### Crystals of space group R-3: band gap, density and volume per atom

We have now calculated the band gap, density and volume per atom for 19 crystals of space group R-3, using LDA in VASP 6.6.1, and the results are collected in the table. Unlike the other columns, the mean atomic mass comes straight from the formula rather than from the calculations.

```
crystal    mean atomic mass (u)  band gap (eV)  density (g/cm³)  volume per atom (Å³)
Y3AlO6                       39            4.5            5.172                  12.5
LiAlC2O6                     15            4.6            3.084                   8.3
CrAuC2O6                     37            1.1            6.013                  10.2
FeAuC2O6                     37            0.0            6.122                  10.1
Li2ZrMoO6                    30            2.1            4.714                  10.5
Si                           28            0.0            2.652                  17.6
Cr2Se3                       68            0.0            6.499                  17.4
ZnGeH6                       18            0.0            3.000                  10.0
TiZnO3                       32            3.0            5.372                  10.0
LuMo6S8                      67            0.0            6.585                  16.9
Li2HfMoO6                    38            2.2            6.181                  10.3
Li2NbBiO6                    41            1.6            6.281                  10.9
TaNbAg2O6                    59            1.3            8.357                  11.6
MnAuC2O6                     37            0.0            6.053                  10.2
ScInO3                       42            3.4            5.823                  11.9
AlAuC2O6                     34            1.5            5.739                  10.0
MgGeS3                       39            0.8            3.477                  18.4
Li2TiMoO6                    25            1.7            4.378                   9.6
MgGeSe3                      67            0.0            5.096                  21.8
```

At the top end of the volume per atom column is MgGeSe3 (21.8 Å³), and at the bottom end is LiAlC2O6 (8.3 Å³). Where the mean atomic mass is higher, the volume per atom is usually larger too. Li2HfMoO6 and Si go against this. The mean atomic mass of Li2HfMoO6 is higher (38 u versus 28 u), but its volume per atom, 10.3 Å³, is smaller than the 17.6 Å³ of Si. For the 13 crystals that contain oxygen, the volume per atom comes to 10.5 Å³ on average, against 17.0 Å³ for the remaining ones.